Calculated density and maximum zone-centre phonon frequency without LO shift for a set of crystals that contain hafnium

MACE 0.3.16 calculations with MACE-MPA-0 give the density and maximum zone-centre phonon frequency without LO shift of the 8 crystals that contain hafnium listed here.

| crystal | density (g/cm³) | max. phonon at Γ, no LO shift (cm⁻¹) |
|---|---|---|
| ZrHfGe2N4 (Pmm2) | 7.606 | 476 |
| KHf2BiO6 (Pmm2) | 8.025 | 733 |
| HfSi6C7 (R3m) | 4.501 | 852 |
| CaHfAl2O6 (I-42m) | 6.109 | 787 |
| Hf4Ni7Ge6 (Im-3m) | 10.503 | 249 |
| Ca3Sc2HfO9 (P-3m1) | 4.255 | 770 |
| Ba3HfTi2O9 (P4mm) | 6.676 | 743 |
| Hf3NbO8 (Pmm2) | 9.355 | 694 |

Where the density is higher, the maximum zone-centre phonon frequency without LO shift is usually lower. One departure: KHf2BiO6 exceeds ZrHfGe2N4 in density (8.025 g/cm³ against 7.606 g/cm³), while its maximum zone-centre phonon frequency without LO shift of 733 cm⁻¹ is higher than the 476 cm⁻¹ of ZrHfGe2N4. Extremes of density: Hf4Ni7Ge6 at 10.503 g/cm³ and Ca3Sc2HfO9 at 4.255 g/cm³.